### Calculated band gap and mean nearest-neighbour distance of crystals of three elements

The following table contains band gap and mean nearest-neighbour distance for 15 crystals of three elements. The values were calculated with ABINIT 10.8.3 at the AM05 level.

```
crystal	band gap (eV)	mean nearest-neighbour distance (Å)
Al2GaF9 (P-3m1)	6.2	1.814
K3ScCl6 (Fm-3m)	4.1	2.797
Cs3ScCl6 (Fm-3m)	4.1	2.881
BaAgF3 (cubic perovskite)	0.2	2.447
TaIrGe (half-Heusler)	0.9	2.579
Rb3ScCl6 (Fm-3m)	4.1	2.835
Al2PN (R3m)	0.0	2.026
Mg2TeSe (P3m1)	1.8	2.639
Ca3BiN (Pm-3m)	0.3	2.629
ScAgSe2 (P-3m1)	0.4	2.731
SrCaO2 (P4/mmm)	3.3	2.486
Ga2AsP (P-4m2)	1.1	2.392
Ca3PbO (Pm-3m)	0.0	2.606
Al3AsP2 (Imm2)	1.4	2.386
Al5InN6 (R3)	2.9	1.911
```

A mean band gap of 4.1 eV is found for the 3 crystals that contain chlorine, compared with 1.5 eV for the remainder. No clear relation between the band gap and the mean nearest-neighbour distance is apparent in this table.